# Bulk modulus, maximum zone-centre phonon frequency without LO shift, density and density of states near the Fermi level for crystals of space group Amm2

Below are bulk modulus, maximum zone-centre phonon frequency without LO shift, density and density of states near the Fermi level for 14 crystals of space group Amm2. The values were computed with PBEsol, using the unnamed plane-wave code.

| crystal | bulk modulus (GPa) | max. phonon at Γ, no LO shift (cm⁻¹) | density (g/cm³) | DOS within 0.2 eV of the Fermi level (states/eV per atom) |
|---|---|---|---|---|
| TiAl4Mo | 132.85 | 380 | 4.597 | 0.65 |
| Ti2TaPd3Ge3 | 181.91 | 276 | 9.801 | 0.50 |
| Ni2Pd3PtSi3 | 211.19 | 404 | 10.185 | 0.22 |
| NiPdSi | 188.29 | 413 | 8.543 | 0.25 |
| VW2CN2 | 381.67 | 699 | 13.195 | 0.35 |
| ZrHf3CN3 | 270.88 | 636 | 12.049 | 0.26 |
| CaMg5GeSnO2 | 71.92 | 417 | 3.853 | 0.12 |
| Al3NiCuPt | 156.92 | 369 | 8.309 | 0.33 |
| Ti3Ta3Si4 | 189.31 | 483 | 8.800 | 0.34 |
| MgCuH3F | 38.64 | 1430 | 3.078 | 0.09 |
| Ta2WMoC4 | 344.23 | 707 | 13.317 | 0.62 |
| TiTaNbN3 | 318.28 | 594 | 9.789 | 0.48 |
| Ta2MoCN2 | 324.79 | 766 | 12.331 | 0.18 |
| La2InSi | 59.01 | 253 | 6.200 | 1.01 |

Bulk modulus ranges from 38.64 GPa for MgCuH3F to 381.67 GPa for VW2CN2. In most cases, the higher the bulk modulus, the higher the density. Compare Ti3Ta3Si4 and Ti2TaPd3Ge3: bulk modulus 189.31 GPa against 181.91 GPa, density 8.800 g/cm³ against 9.801 g/cm³. Here the higher bulk modulus comes with a density that is lower. Of the crystals listed, 4 contain carbon. Their mean bulk modulus is 330.39 GPa, against 154.83 GPa for the others.